Crystals that contain bromine: shear modulus, elastic constant C44 and elastic constant C12

The table lists the shear modulus, elastic constant C44 and elastic constant C12 of 6 crystals that contain bromine, calculated with rev-vdW-DF2 in Quantum ESPRESSO 7.5. No calculation is needed for the mean atomic mass, which follows from the formula.

```json
[
  {"crystal": "SnBr4", "structure": "P-43m", "shear modulus (GPa)": 4.0, "mean atomic mass (u)": 88, "C44 (GPa)": 4.8, "C12 (GPa)": 4.1},
  {"crystal": "PBr3", "structure": "P6_3", "shear modulus (GPa)": 4.5, "mean atomic mass (u)": 68, "C44 (GPa)": 4.8, "C12 (GPa)": 3.5},
  {"crystal": "PbIBr", "structure": "P3m1", "shear modulus (GPa)": 6.8, "mean atomic mass (u)": 138, "C44 (GPa)": 6.5, "C12 (GPa)": 9.4},
  {"crystal": "AuBr", "structure": "P4_2/ncm", "shear modulus (GPa)": 7.4, "mean atomic mass (u)": 138, "C44 (GPa)": 8.0, "C12 (GPa)": 18.6},
  {"crystal": "SnIBr", "structure": "P3m1", "shear modulus (GPa)": 7.6, "mean atomic mass (u)": 109, "C44 (GPa)": 7.3, "C12 (GPa)": 10.4},
  {"crystal": "La2GeBr2", "structure": "R-3m", "shear modulus (GPa)": 14.4, "mean atomic mass (u)": 102, "C44 (GPa)": 9.6, "C12 (GPa)": 18.9}
]
```

At 18.9 GPa, the elastic constant C12 of La2GeBr2 is the highest in the table. The lowest is that of PBr3, at 3.5 GPa. A higher elastic constant C12 is, as a rule, accompanied by a higher elastic constant C44.